Formation energy and mean nearest-neighbour distance in a set of crystals of space group Pmm2 that contain phosphorus

Here we look at 16 crystals of space group Pmm2 that contain phosphorus. Their formation energy and mean nearest-neighbour distance were calculated with PBEsol, using SIESTA, and are given in the table. We did not need any calculation for the mean atomic mass, because it comes straight from the formula.

| crystal | formation energy (eV/atom) | mean atomic mass (u) | mean nearest-neighbour distance (Å) |
|---|---|---|---|
| TaNbP2 | -1.073 | 83.95 | 2.5206 |
| Mg4PTe2Br | -0.788 | 57.91 | 2.5915 |
| LuGaAsP | -0.500 | 87.65 | 2.4935 |
| Al4As3P | -0.485 | 45.46 | 2.4258 |
| AlGa3P3N | -0.462 | 42.88 | 2.2219 |
| Al2Ga4AsP5 | -0.432 | 46.89 | 2.3829 |
| Al3InAs3P | -0.405 | 56.44 | 2.4416 |
| AlGaInP3 | -0.368 | 50.74 | 2.4138 |
| AlInAsP | -0.344 | 61.92 | 2.4637 |
| Al2In2As3P | -0.331 | 67.42 | 2.4793 |
| Zn4PTe2Br | -0.300 | 78.45 | 2.4438 |
| GaInAsP | -0.253 | 72.61 | 2.4642 |
| In4As3P | -0.197 | 89.38 | 2.6058 |
| GaBiAsP | 0.109 | 96.15 | 2.5200 |
| ZnSnBiP | 0.111 | 106.01 | 2.5383 |
| AuAsPI | 0.288 | 107.44 | 2.5725 |

The largest mean nearest-neighbour distance we found belongs to In4As3P, at 2.6058 Å. The smallest belongs to AlGa3P3N, at 2.2219 Å. In general, the mean atomic mass and the mean nearest-neighbour distance go up together, although not in every case. One case that goes against this is LuGaAsP compared with Mg4PTe2Br. With a mean atomic mass of 87.65 u against 57.91 u, LuGaAsP has the higher mean atomic mass, but its mean nearest-neighbour distance of 2.4935 Å is smaller than the 2.5915 Å of Mg4PTe2Br.